The table below lists the density, volume per atom and formation energy of 18 crystals of space group Cm, calculated with PBEsol in Quantum ESPRESSO. Unlike the other columns, the mean atomic mass is taken from the formula rather than from any calculation.

| crystal | density (g/cm³) | mean atomic mass (u) | volume per atom (Å³) | formation energy (eV/atom) |
|---|---|---|---|---|
| ZnCd3Hg4Te8 | 6.85 | 139 | 33.7 | -0.234 |
| Sn2Bi2Te4Se | 7.00 | 138 | 32.8 | -0.222 |
| In2Ag2Sn | 8.74 | 113 | 21.4 | 0.036 |
| GeSnTe2 | 6.52 | 112 | 28.4 | -0.186 |
| Cd4HgSe5 | 6.12 | 105 | 28.4 | -0.482 |
| In5Sb2As3 | 5.65 | 104 | 30.6 | -0.133 |
| Zn4Hg4Se3S5 | 6.51 | 91 | 23.3 | -0.446 |
| Co2NiPt5Si8 | 10.54 | 86 | 13.6 | -0.709 |
| In3AsP2 | 5.08 | 80 | 26.2 | -0.198 |
| Ta3NbN5 | 11.82 | 78 | 11.0 | -1.294 |
| HfCdO3 | 9.14 | 68 | 12.3 | -2.507 |
| GaBiO3 | 8.41 | 65 | 12.9 | -1.579 |
| AlGa3SbPN2 | 5.03 | 52 | 17.2 | -0.180 |
| YSc4InN6 | 5.43 | 39 | 11.9 | -1.648 |
| Sc4AlInN6 | 5.12 | 34 | 11.0 | -1.530 |
| YScAl4N6 | 3.78 | 27 | 11.9 | -1.559 |
| AlB2AsN2 | 2.73 | 25 | 15.4 | -0.656 |
| TiSiN2O | 3.06 | 24 | 13.0 | -1.811 |

- A mean volume per atom of 31.6 Å³ is found for the 3 crystals that contain tellurium, compared with 17.3 Å³ for the remainder.
- The mean atomic mass and the volume per atom broadly rise together. Crystals with a higher mean atomic mass mostly also have a larger volume per atom.
- Compare Ta3NbN5 with AlB2AsN2. The mean atomic mass is 78 u for Ta3NbN5 and 25 u for AlB2AsN2, so it is higher for Ta3NbN5, yet the volume per atom of Ta3NbN5, 11.0 Å³, is smaller than the 15.4 Å³ of AlB2AsN2.

Whether each of these crystals can be synthesised is not something these calculations reveal, and some of them exist only on paper.